The table lists the mean nearest-neighbour distance and density of states near the Fermi level of 8 crystals of space group C2/m. I calculated all values with LDA in CP2K.

| crystal | mean nearest-neighbour distance (Å) | DOS within 0.2 eV of the Fermi level (states/eV per atom) |
|---|---|---|
| GaInSbP | 2.75 | 0.373 |
| Ga3Ge | 2.64 | 0.399 |
| Al3Cu | 2.62 | 0.325 |
| TiAl6Ni | 2.57 | 0.390 |
| Al2Ni | 2.43 | 0.388 |
| MoP2 | 2.37 | 0.218 |
| AlBP2 | 1.99 | 0.072 |
| CrMoB8 | 1.81 | 0.104 |

Crystals with a higher density of states near the Fermi level mostly have a larger mean nearest-neighbour distance as well. TiAl6Ni does not follow this: its density of states near the Fermi level is higher than that of GaInSbP (0.390 states/eV per atom against 0.373 states/eV per atom), yet its mean nearest-neighbour distance is smaller (2.57 Å against 2.75 Å). Of the crystals in the table, GaInSbP has the largest mean nearest-neighbour distance, at 2.75 Å, and CrMoB8 has the smallest mean nearest-neighbour distance, at 1.81 Å.